For 8 crystals that contain scandium, the Debye temperature, electronic permittivity and Young's modulus were computed with PBEsol in the unnamed plane-wave code, and the results appear in the table.

```
crystal            elastic Debye temperature (K)  electronic relative permittivity  Young's modulus (GPa)
ScAl2GaN4 (Pm)                               658                             5.577                  210.3
Sc2GaIn2N5 (R-3m)                            570                             9.391                  257.3
ScAl2InN4 (I-4)                              569                             6.023                  185.7
LuScAs2O8 (I-4m2)                            499                             3.972                  176.1
LaScBr4Cl2 (Pm)                              155                             4.251                   21.2
ScInN2 (Pmmn)                                605                             9.271                  286.6
Sc3AlInN5 (R3m)                              742                             9.029                  326.1
Sc2InF9 (Cmmm)                               467                             2.211                  105.2
```

The highest electronic permittivity belonged to Sc2GaIn2N5 (9.391), the lowest to Sc2InF9 (2.211). Broadly, the crystals with the higher Young's moduli were also those with the higher electronic permittivities. The tendency did not hold for Sc3AlInN5 and Sc2GaIn2N5. Although Sc3AlInN5 had the higher Young's modulus, 326.1 GPa against 257.3 GPa, its electronic permittivity was lower (9.029 against 9.391). Among the 5 crystals that contain nitrogen, the electronic permittivity averaged 7.858, against 3.478 among the rest.